For 11 point defects in crystals that contain tantalum, the table reports the change in volume per atom and distance to the site's neighbours. All entries come from revTPSS calculations that we run in VASP.

| crystal | crystal structure | defect | change in volume (%) | mean distance to neighbours (Å) |
|---|---|---|---|---|
| Ta3Pb | Pm-3n | 16.7% Nb | 0.0 | 3.0947 |
| TiTaAl4 | Amm2 | Sn-doped, cell of 36 atoms | 1.2 | 2.8882 |
| TaNbAl6 | P4/mmm | 16.7% Zn | −0.8 | 2.7889 |
| TaWMo2Si8 | Pmmm | 6.25% In | 2.8 | 2.7172 |
| TaAs | I4_1md | Sn-doped, cell of 36 atoms | 1.0 | 2.7138 |
| Ta2Nb2CN3 | P3m1 | 25% Bi | 6.0 | 2.6826 |
| Ta5Si3 | P6_3/mcm | Sc-doped, cell of 32 atoms | 0.4 | 2.6499 |
| TaNbRu2 | P4/mmm | 25% W, −0.8% biaxial strain in the (001) plane | 0.4 | 2.6489 |
| Ti2TaSi3C6 | P3m1 | Bi-doped, cell of 36 atoms | 2.3 | 2.3171 |
| Zr3TaAl2C2 | P3m1 | O-doped, cell of 32 atoms | −1.1 | 2.2803 |
| Ta2O5 | Cmmm | P-doped, cell of 28 atoms | 2.9 | 2.0377 |

In this set, the distance to the site's neighbours does not follow the change in volume per atom in any evident way. The table spans distance to the site's neighbours values between 2.0377 Å, for P-doped Ta2O5, and 3.0947 Å, for Ta3Pb with 16.7% Nb.